### Results for crystals of space group Fm-3m that contain oxygen: elastic constant C12, Debye temperature and lattice parameter a

This entry gives the calculated elastic constant C12, Debye temperature and lattice parameter a for 7 crystals of space group Fm-3m that contain oxygen, obtained with MACE-MPA-0 in MACE.

| crystal | C12 (GPa) | elastic Debye temperature (K) | a (Å) |
|---|---|---|---|
| CaLaBi2O6 | 36.0 | 292.0 | 8.776 |
| Ba2ZrHfO6 | 84.5 | 481.2 | 8.461 |
| Ba2LuNbO6 | 80.3 | 455.5 | 8.453 |
| Ba2LiReO6 | 64.9 | 323.8 | 8.238 |
| Ba2TiNbO6 | 100.7 | 520.1 | 8.202 |
| NaTa2BiO6 | 108.8 | 406.0 | 8.059 |
| MnCd2SiO6 | 146.7 | 501.0 | 7.418 |

Of all entries, MnCd2SiO6 has the highest elastic constant C12 (146.7 GPa) and CaLaBi2O6 the lowest elastic constant C12 (36.0 GPa). In most pairs of crystals, the one with the higher elastic constant C12 has the smaller lattice parameter a. Ba2ZrHfO6 runs against this trend. Its elastic constant C12 is higher than that of Ba2LiReO6 (84.5 GPa against 64.9 GPa), yet its lattice parameter a is larger (8.461 Å against 8.238 Å).